### Volumes per atom in a set of crystals that contain germanium

Here we look at 17 crystals that contain germanium. Their volumes per atom were calculated with LDA, using CP2K 2026.2, and are given in the table. Only the mean atomic mass is not a calculated result here. It follows from the formula alone.

```
crystal,structure,volume per atom (Å³),mean atomic mass (u)
Ge2Sn,P6/mmm,20.728,87.99
GeSn2N4,I-42d,13.009,52.30
Si3Ge4Sn3,R3m,24.298,73.09
LaCo2Ge2,I4/mmm,16.220,80.41
Ge2SiN4,Imma,9.089,32.77
Si2GeSn2CN8,Pm,11.419,35.02
Si3Ge5Pb2,Imm2,23.552,86.18
Si12Ge3Sn,R3m,20.678,42.10
GeSnSb2Te3Se2,Cm,28.979,108.40
Ge4SeS3,Pm-3m,19.177,58.21
GeTe,rock salt,25.537,100.11
GeO2,Fd-3m,19.900,34.88
SiGe5,P-3m1,21.375,65.21
CdGeP2,R3m,22.233,61.75
HgGeSb2Te5,P3m1,28.865,128.30
SiGe5Sn2,I-42m,24.091,78.58
SiGe6Sn5,P3m1,26.057,88.12
```

The largest volume per atom we found belongs to GeSnSb2Te3Se2, at 28.979 Å³. The smallest belongs to Ge2SiN4, at 9.089 Å³. Crystals with a larger volume per atom mostly also have a higher mean atomic mass. One case that goes against this is Si3Ge4Sn3 compared with Ge2Sn. With a volume per atom of 24.298 Å³ against 20.728 Å³, Si3Ge4Sn3 has the larger volume per atom, but its mean atomic mass of 73.09 u is lower than the 87.99 u of Ge2Sn. Likewise, for CdGeP2 and LaCo2Ge2 the volume per atom is larger for CdGeP2 (22.233 Å³ against 16.220 Å³), but the mean atomic mass does not go along with it: 61.75 u for CdGeP2 is lower than 80.41 u for LaCo2Ge2. The volume per atom is almost the same for Ge2Sn (20.728 Å³) and Si12Ge3Sn (20.678 Å³), while the mean atomic mass differs clearly: 87.99 u against 42.10 u. For the 3 crystals in the table that contain nitrogen, the mean volume per atom comes to 11.172 Å³. For all the others it is 22.978 Å³.